Results for films that contain niobium: surface energy and mean nearest-neighbour distance

Using Quantum ESPRESSO at the PBE level, I obtained the surface energy and mean nearest-neighbour distance of 15 films that contain niobium, as listed below.

| crystal | crystal structure | film | surface energy (J/m²) | mean nearest-neighbour distance (Å) |
|---|---|---|---|---|
| TaNbTe8(100) | P422 | 6.6 Å | 0.110 | 2.892 |
| NbGe2(0001) | P6_222 | 6.8 Å | 1.768 | 2.689 |
| NbW6(110) | C2/m | 13.2 Å | 3.421 | 2.678 |
| TaNbRu2(110) | P4/mmm | 6.5 Å | 2.372 | 2.665 |
| NbAs2(100) | C2/m | 12.3 Å | 1.407 | 2.640 |
| NbReSi4(100) | C2/m | 7.9 Å | 1.897 | 2.537 |
| NbMnP2(10-10) | P-3m1 | 11.5 Å | 1.388 | 2.389 |
| Hf3TiNb2N6(100) | C2/m | 20.0 Å | 1.284 | 2.181 |
| HfNbC2(11-20) | P-6m2 | 6.4 Å | 3.291 | 2.141 |
| TaNbC(11-20) | P3m1 | 6.3 Å | 3.318 | 2.116 |
| NbWCN(11-20) | P3m1 | 5.9 Å | 3.144 | 2.093 |
| TiNbB2(010) | Amm2 | 8.2 Å | 3.510 | 2.050 |
| HfNbN2(11-20) | P-6m2 | 4.6 Å | 2.312 | 2.045 |
| NbMnO4(100) | I-4m2 | 7.9 Å | 0.416 | 1.899 |
| TiNbO4(001) | P2_1/c | 5.1 Å | 0.884 | 1.891 |

Knowing the surface energy of a crystal in this table tells me little about its mean nearest-neighbour distance. The surface energy is highest for TiNbB2(010), with 3.510 J/m², and lowest for TaNbTe8(100), with 0.110 J/m². Of the crystals in the table, 3 contain carbon. Their mean surface energy is 3.251 J/m², against 1.731 J/m² for the remaining ones.